This exercise uses calculated data for 14 crystals that contain zinc. The table gives minimum optical phonon frequency, effective hole mass and Poisson's ratio, obtained with PBEsol in GPAW.

| crystal | structure | min. optical phonon at Γ (cm⁻¹) | hole mass (mₑ) | Poisson's ratio |
|---|---|---|---|---|
| CdZnS2 | R3m | 53 | 0.33 | 0.344 |
| ZnBeTeS | Cm | 51 | 0.31 | 0.269 |
| ZnCdSe2 | P3m1 | 40 | 0.20 | 0.344 |
| Zn2BeSeS2 | P3m1 | 55 | 0.35 | 0.297 |
| Zn3Te2Se | Imm2 | 54 | 0.20 | 0.298 |
| LuZnAgP2 | P3m1 | 84 | 0.16 | 0.299 |
| ZnBeS2 | P-4m2 | 144 | 0.43 | 0.276 |
| MgZnCdS3 | P3m1 | 49 | 0.46 | 0.352 |
| CaZn3O4 | P3m1 | 48 | 1.18 | 0.428 |
| ZnCd3Se4 | Cm | 34 | 0.17 | 0.351 |
| ZnS | wurtzite | 69 | 0.43 | 0.311 |
| Mg4ZnCdO6 | P2/m | 114 | 1.08 | 0.270 |
| MgZnCd2O4 | P3m1 | 41 | 0.28 | 0.382 |
| MgZnCd2Te4 | P3m1 | 25 | 0.24 | 0.337 |

Next we compare the minimum optical phonon frequency with the Poisson's ratio. Crystals with a higher minimum optical phonon frequency mostly have a lower Poisson's ratio. LuZnAgP2 and ZnBeTeS run against this tendency. Although LuZnAgP2 has the higher minimum optical phonon frequency (84 cm⁻¹, compared with 51 cm⁻¹ for ZnBeTeS), its Poisson's ratio of 0.299 is higher than the 0.269 of ZnBeTeS. Consider only the 3 crystals that contain beryllium. Their mean Poisson's ratio comes to 0.281. The remaining crystals give a mean of 0.338.